### Table of change in volume per atom and density of states near the Fermi level for point defects in crystals that contain palladium

16 point defects in crystals that contain palladium. Columns: change in volume per atom and density of states near the Fermi level. Values calculated with PBEsol, run in VASP.

```json
[
  {"crystal": "Ba2Pd4BiAs3", "crystal structure": "I4mm", "defect": "25% Cu", "change in volume (%)": -0.741, "DOS within 0.4 eV of the Fermi level (states/eV per atom)": 0.374},
  {"crystal": "Co4PdPt3", "crystal structure": "Pmmm", "defect": "8.33% Al", "change in volume (%)": -0.466, "DOS within 0.4 eV of the Fermi level (states/eV per atom)": 1.203},
  {"crystal": "PdGe", "crystal structure": "Pnma", "defect": "Al-doped, cell of 32 atoms", "change in volume (%)": -0.286, "DOS within 0.4 eV of the Fermi level (states/eV per atom)": 0.272},
  {"crystal": "AgAu2Pd", "crystal structure": "P2/m", "defect": "12.5% Mg", "change in volume (%)": -0.228, "DOS within 0.4 eV of the Fermi level (states/eV per atom)": 0.302},
  {"crystal": "AgAuPd2", "crystal structure": "P2/m", "defect": "Pt-doped, cell of 32 atoms", "change in volume (%)": 0.052, "DOS within 0.4 eV of the Fermi level (states/eV per atom)": 0.566},
  {"crystal": "PdIr5", "crystal structure": "P-3m1", "defect": "25% Pt", "change in volume (%)": 0.110, "DOS within 0.4 eV of the Fermi level (states/eV per atom)": 1.019},
  {"crystal": "PdIr2W", "crystal structure": "P-6m2", "defect": "11.1% Au, +0.75% biaxial strain in the (0001) plane", "change in volume (%)": 0.244, "DOS within 0.4 eV of the Fermi level (states/eV per atom)": 0.715},
  {"crystal": "TiPdSi2", "crystal structure": "P4/mmm", "defect": "12.5% Ga", "change in volume (%)": 0.603, "DOS within 0.4 eV of the Fermi level (states/eV per atom)": 0.496},
  {"crystal": "TiZnCdPd", "crystal structure": "Pmm2", "defect": "25% Al", "change in volume (%)": 0.760, "DOS within 0.4 eV of the Fermi level (states/eV per atom)": 0.733},
  {"crystal": "Fe3PdN", "crystal structure": "Pm-3m", "defect": "25% O", "change in volume (%)": 0.764, "DOS within 0.4 eV of the Fermi level (states/eV per atom)": 0.906},
  {"crystal": "PdPtSi2", "crystal structure": "P2_1/m", "defect": "12.5% Ge", "change in volume (%)": 1.144, "DOS within 0.4 eV of the Fermi level (states/eV per atom)": 0.254},
  {"crystal": "ZrTiPd2Si4", "crystal structure": "Pm", "defect": "12.5% Ge", "change in volume (%)": 1.476, "DOS within 0.4 eV of the Fermi level (states/eV per atom)": 0.445},
  {"crystal": "AlPd", "crystal structure": "CsCl type", "defect": "Hg-doped, cell of 32 atoms", "change in volume (%)": 1.519, "DOS within 0.4 eV of the Fermi level (states/eV per atom)": 0.327},
  {"crystal": "AlFeCu3Pd3", "crystal structure": "P-4m2", "defect": "16.7% Ga", "change in volume (%)": 1.621, "DOS within 0.4 eV of the Fermi level (states/eV per atom)": 0.633},
  {"crystal": "ZrTi2PdSi4", "crystal structure": "Pm", "defect": "25% Ge", "change in volume (%)": 2.575, "DOS within 0.4 eV of the Fermi level (states/eV per atom)": 0.486},
  {"crystal": "PdPtSiGe", "crystal structure": "Pmn2_1", "defect": "25% Bi", "change in volume (%)": 6.747, "DOS within 0.4 eV of the Fermi level (states/eV per atom)": 0.332}
]
```

Of all entries, Co4PdPt3 with 8.33% Al has the highest density of states near the Fermi level and PdPtSi2 with 12.5% Ge the lowest (1.203 states/eV per atom and 0.254 states/eV per atom). Density of states near the Fermi level versus change in volume per atom: no discernible pattern.